### Calculated electron affinity and mean nearest-neighbour distance for films with (110) faces that contain oxygen

For 8 films with (110) faces that contain oxygen, the table gives the electron affinity and mean nearest-neighbour distance as calculated with r2SCAN using VASP.

| crystal | crystal structure | film | electron affinity (eV) | mean nearest-neighbour distance (Å) |
|---|---|---|---|---|
| SiO2(110) | C222_1 | 13.2 Å | 4.23 | 1.581 |
| SiGeO4(110) | C222_1 | 10.0 Å | 3.99 | 1.652 |
| ZrSiO4(110) | I4_1/amd | 9.4 Å | 3.42 | 1.715 |
| Ge2N2O(110) | Cmc2_1 | 19.7 Å | 4.20 | 1.780 |
| TiO2(110) | P4_2/mnm | 13.0 Å | 5.28 | 1.872 |
| K2Zn6O7(110) | P4_2/mnm | 7.7 Å | 3.21 | 1.993 |
| Ba2YNbO6(110) | Fm-3m | 5.9 Å | 2.45 | 2.112 |
| CdO(110) | zinc blende | 7.2 Å | 4.97 | 2.137 |

The largest mean nearest-neighbour distance is found for CdO(110) and the smallest for SiO2(110), with 2.137 Å and 1.581 Å. Across these crystals, the electron affinity gives no clear guide to the mean nearest-neighbour distance.